**Properties of crystals that contain nitrogen: mean nearest-neighbour distance, density and maximum zone-centre phonon frequency without LO shift**

In the following table, 9 crystals that contain nitrogen are compared by their mean nearest-neighbour distance, density and maximum zone-centre phonon frequency without LO shift, as calculated with HISS in the unnamed code.

```
crystal,structure,mean nearest-neighbour distance (Å),density (g/cm³),"max. phonon at Γ, no LO shift (cm⁻¹)"
AlIn3N4,P-43m,1.996,6.46,677.9
BN,wurtzite,1.549,3.57,1188.0
ScIn3N4,P-43m,2.114,6.20,652.1
Hf3C2N,I4/mmm,2.284,13.10,665.9
Mg2Sc6N,Fm-3m,2.433,2.89,387.8
Na3N,ReO3 type,2.344,1.34,397.9
Sc2TaN3O,Immm,1.931,6.28,869.4
Lu2TaN3O,Immm,2.030,10.71,828.5
MnN,zinc blende,1.850,5.87,561.4
```

Values of the mean nearest-neighbour distance extend from 2.433 Å in the case of Mg2Sc6N to 1.549 Å in the case of BN. Across the table, the mean nearest-neighbour distance is usually smaller where the maximum zone-centre phonon frequency without LO shift is higher. The tendency does not hold for Lu2TaN3O and MnN: Lu2TaN3O has the higher maximum zone-centre phonon frequency without LO shift of the two, 828.5 cm⁻¹ against 561.4 cm⁻¹, but its mean nearest-neighbour distance, 2.030 Å, is larger than that of MnN, 1.850 Å.